Below are 7 crystals of space group Pm that contain chlorine. For each one the table gives the lattice parameter c and volume per atom, as calculated with rev-vdW-DF2 in Quantum ESPRESSO.

\begin{tabular}{lrr}
\hline
crystal & c (Å) & volume per atom (Å³) \\
\hline
WMoCl4O4 & 7.694 & 23.900 \\
Ge4AsS2Cl & 10.516 & 22.217 \\
Sn4AsS2Cl & 11.166 & 26.106 \\
Ge3SnAsS2Cl & 10.303 & 23.587 \\
GeSn3AsS2Cl & 11.221 & 25.069 \\
Ge2Sn2AsS2Cl & 11.003 & 24.283 \\
BaPbC2S2N2Cl2 & 8.539 & 21.734 \\
\hline
\end{tabular}

There is a general tendency for the lattice parameter c to be larger in crystals whose volume per atom is larger. Exceptions exist. Take WMoCl4O4: its volume per atom, 23.900 Å³, is larger than that of Ge4AsS2Cl, 22.217 Å³. Yet its lattice parameter c, 7.694 Å, is smaller than that of Ge4AsS2Cl, 10.516 Å. At the top end of the volume per atom range sits Sn4AsS2Cl with 26.106 Å³, and at the bottom end sits BaPbC2S2N2Cl2 with 21.734 Å³.